### Longitudinal speed of sound and minimum optical phonon frequency for crystals of three elements

The table below lists 11 crystals of three elements with their longitudinal speed of sound and minimum optical phonon frequency. All values were calculated with MACE-MPA-0 in MACE.

| crystal | structure | longitudinal speed of sound (km/s) | min. optical phonon at Γ (cm⁻¹) |
|---|---|---|---|
| SnPb2Se3 | P-3m1 | 3.16 | 37.62 |
| CoAuSn2 | P-3m1 | 3.81 | 86.52 |
| Al2SbAs | R3m | 4.97 | 60.50 |
| Al2CoCu | P2/m | 6.03 | 106.31 |
| V6FeGe | Pm-3 | 6.14 | 107.59 |
| CoRu2Mo | P-6m2 | 6.26 | 98.87 |
| Hf3NbO8 | Cmmm | 6.48 | -181.67 |
| SiGe5N8 | I-4 | 7.76 | 150.35 |
| Si3GeC2 | I-4m2 | 7.84 | 140.79 |
| YSc5N6 | Pmmm | 9.18 | 136.86 |
| TiSiO4 | Cmmm | 10.41 | 174.70 |

If you compare pairs of crystals, the one with the higher minimum optical phonon frequency mostly also has the higher longitudinal speed of sound. The tendency does not hold for CoAuSn2 and Hf3NbO8. The minimum optical phonon frequency of CoAuSn2 is 86.52 cm⁻¹ and that of Hf3NbO8 is -181.67 cm⁻¹, but the longitudinal speed of sound of CoAuSn2 (3.81 km/s) is lower than that of Hf3NbO8 (6.48 km/s).

Among these crystals, TiSiO4 has the highest minimum optical phonon frequency (174.70 cm⁻¹) and Hf3NbO8 the lowest (-181.67 cm⁻¹). Taking only the 3 crystals that contain silicon, the mean minimum optical phonon frequency comes to 155.28 cm⁻¹. The rest of the table gives 56.58 cm⁻¹.

In the table below, a negative phonon frequency stands for an imaginary one. An imaginary frequency means the structure is not stable in this form.